### Electron affinity and minimum direct gap across films that contain indium

Here we have 12 films that contain indium, and for each one the table lists the electron affinity and minimum direct gap, which we calculated with PBE+D3(BJ) in GPAW. Before these calculations, the crystal structures had already been relaxed with PBEsol.

| crystal | crystal structure | film | electron affinity (eV) | minimum direct gap (eV) |
|---|---|---|---|---|
| AlGaInP3(010) | Imm2 | 4.0 Å | 3.79 | 1.72 |
| GaInN2(11-20) | P3m1 | 10.1 Å | 4.60 | 0.79 |
| GaInAsN(11-20) | P3m1 | 5.6 Å | 4.55 | 0.79 |
| GaInBiSb(11-20) | R3m | 4.5 Å | 3.71 | 1.19 |
| AlInP2(11-20) | R3m | 8.0 Å | 3.98 | 1.76 |
| GaIn2AsN2(11-20) | P3m1 | 5.4 Å | 4.45 | 0.53 |
| In2CuAgS4(100) | I-4 | 14.0 Å | 4.12 | 1.00 |
| InCuSe2(110) | I-42d | 6.1 Å | 4.45 | 0.97 |
| In2SbAs(11-20) | R3m | 4.5 Å | 3.43 | 1.61 |
| Al2InAsP2(100) | Imm2 | 6.0 Å | 4.90 | 0.77 |
| AlGaInSb3(010) | Imm2 | 4.4 Å | 3.99 | 0.86 |
| AlIn2SbAs2(11-20) | P3m1 | 8.7 Å | 3.92 | 0.99 |

There's a tendency here in the other direction. Where the electron affinity is larger, the minimum direct gap is usually smaller. Not every crystal fits, though. AlInP2(11-20) has an electron affinity of 3.98 eV against 3.71 eV for GaInBiSb(11-20), but its minimum direct gap, at 1.76 eV, is larger than the 1.19 eV of GaInBiSb(11-20). Compare AlInP2(11-20) and AlGaInSb3(010). Their electron affinity is nearly the same, 3.98 eV and 3.99 eV, but their minimum direct gap differs clearly, 1.76 eV against 0.86 eV.